Listed below are 7 crystals of space group Pmn2_1 that contain antimony with their minimum optical phonon frequency, lattice parameter c, volume per atom and maximum zone-centre phonon frequency without LO shift, all calculated with PET-OMat-S in UPET.

<table>
<tr><th>crystal</th><th>min. optical phonon at Γ (cm⁻¹)</th><th>c (Å)</th><th>volume per atom (Å³)</th><th>max. phonon at Γ, no LO shift (cm⁻¹)</th></tr>
<tr><td>CrFeBSb</td><td>42</td><td>5.275</td><td>13.15</td><td>614</td></tr>
<tr><td>AlCoAgSb</td><td>29</td><td>5.168</td><td>17.24</td><td>321</td></tr>
<tr><td>GaCoAgSb</td><td>19</td><td>5.156</td><td>17.62</td><td>230</td></tr>
<tr><td>GaPt2Sb</td><td>51</td><td>6.280</td><td>18.43</td><td>211</td></tr>
<tr><td>RuSbAs</td><td>95</td><td>5.736</td><td>19.46</td><td>266</td></tr>
<tr><td>Ga2SbAs</td><td>52</td><td>5.969</td><td>26.78</td><td>243</td></tr>
<tr><td>AlSbAs2</td><td>38</td><td>5.554</td><td>29.64</td><td>367</td></tr>
</table>

Lattice parameter c and minimum optical phonon frequency tend to rise together here: where the lattice parameter c is larger, the minimum optical phonon frequency is usually higher too. GaPt2Sb and RuSbAs run against this tendency: GaPt2Sb has the larger lattice parameter c of the two (6.280 Å against 5.736 Å), yet its minimum optical phonon frequency is lower (51 cm⁻¹ against 95 cm⁻¹).